Table of formation energy, mean nearest-neighbour distance and density for crystals of space group P4mm that contain tin

For 10 crystals of space group P4mm that contain tin, the formation energy, mean nearest-neighbour distance and density were calculated with r2SCAN using VASP 6.6.1, and the results are given below.

| crystal | formation energy (eV/atom) | mean nearest-neighbour distance (Å) | density (g/cm³) |
|---|---|---|---|
| ZnSn2Pb2Te5 | -0.140 | 3.0369 | 7.28 |
| In5CuAgSn | 0.061 | 2.9924 | 7.89 |
| AgSn | 0.152 | 2.9689 | 8.56 |
| InAg9AuSn | -0.018 | 2.9207 | 10.66 |
| In4Cu3Sn | 0.113 | 2.8537 | 8.11 |
| ZnSn2Pb3Se6 | -0.520 | 2.7822 | 7.02 |
| Mn2AlGaSn2 | -0.093 | 2.6920 | 6.61 |
| Ba2TiSnS6 | -1.520 | 2.5216 | 4.08 |
| Ca2TiSnO6 | -2.894 | 2.0507 | 4.56 |
| ZrTiSn2O6 | -2.560 | 2.0240 | 5.74 |

At 0.152 eV/atom, the formation energy of AgSn is the highest in the table. The lowest is that of Ca2TiSnO6, at -2.894 eV/atom. A higher density is, as a rule, accompanied by a higher formation energy. The tendency does not hold for InAg9AuSn and In4Cu3Sn. Although the density of InAg9AuSn, 10.66 g/cm³, is higher than that of In4Cu3Sn, 8.11 g/cm³, its formation energy of -0.018 eV/atom is lower than the 0.113 eV/atom of In4Cu3Sn. The mean formation energy is -2.325 eV/atom for the 3 crystals that contain titanium and -0.064 eV/atom for the others.